This table covers 14 crystals that contain tantalum. It gives their mean nearest-neighbour distance and density of states near the Fermi level, calculated with PBE+D3(BJ). The program was VASP. The mean atomic mass is not a calculated result. It follows from the formula.

```
crystal     structure  mean atomic mass (u)  mean nearest-neighbour distance (Å)  DOS within 0.2 eV of the Fermi level (states/eV per atom)
Ta2PdSe4S2       C2/m                  94.3                                 2.47                                                       0.19
TaNbSe2S2       P-6m2                  82.7                                 2.53                                                       0.86
TaO2              R3m                  71.0                                 2.08                                                       0.91
TaMoS4             Pm                  67.5                                 2.42                                                       0.44
TaSnSe4         P-3m1                 102.6                                 2.66                                                       0.34
TaBiTe4         P-6m2                 150.1                                 2.97                                                       0.86
TaPtSe2S2        C2/m                  99.7                                 2.47                                                       0.59
ZrTaTe4          P2/m                 130.4                                 2.82                                                       0.54
HfTa2SeS5        P3m1                  86.6                                 2.50                                                       0.43
TaSnS4          P-6m2                  71.3                                 2.54                                                       0.47
TaSbS4           P3m1                  71.8                                 2.55                                                       0.54
TaMoSe2S2        P3m1                  83.2                                 2.48                                                       0.43
TiTaTe2S2        C2/m                  91.4                                 2.54                                                       0.56
TaBiI            P3m1                 172.3                                 2.88                                                       0.71
```

The mean nearest-neighbour distance is largest for TaBiTe4, 2.97 Å, and smallest for TaO2, 2.08 Å. There is a positive tendency. Where the mean atomic mass is higher, the mean nearest-neighbour distance is mostly larger too. Not every pair fits. For TaPtSe2S2 the mean atomic mass is 99.7 u and the mean nearest-neighbour distance is 2.47 Å. For TaSbS4 they are 71.8 u and 2.55 Å. The mean nearest-neighbour distance of TaPtSe2S2 is smaller, although its mean atomic mass is higher. Ta2PdSe4S2 is also an exception. Its mean atomic mass is higher than that of TaSnS4, 94.3 u against 71.3 u. Yet its mean nearest-neighbour distance is smaller: 2.47 Å against 2.54 Å. Compare TaO2 and TaSbS4. Mean atomic mass: 71.0 u and 71.8 u. Mean nearest-neighbour distance: 2.08 Å and 2.55 Å. Similar mean atomic mass, different mean nearest-neighbour distance.